This table lists the band gap and effective electron mass of 9 crystals that contain gallium, which I calculated with PBE in VASP 6.6.1. Measured band gaps are usually larger than those calculated with PBE.

```
crystal	structure	band gap (eV)	electron mass (mₑ)
LuGaO3	I4/mcm	3.6	0.33
Sc4Al2GaN7	I4mm	0.3	0.24
YGa4N5	Immm	0.4	0.38
Sr2GaSbO6	I4/m	1.3	0.31
NaAlGaAgO4	P3m1	0.5	0.34
YSc2Ga2N5	R3m	0.9	0.43
Sc3Al4GaN8	R-3m	1.3	0.40
Ga3In3WO12	R3	1.9	0.26
Al7GaN8	P3m1	3.4	0.31
```

The band gap and the effective electron mass appear unrelated in this set of crystals. The effective electron mass ranges from 0.24 mₑ for Sc4Al2GaN7 up to 0.43 mₑ for YSc2Ga2N5.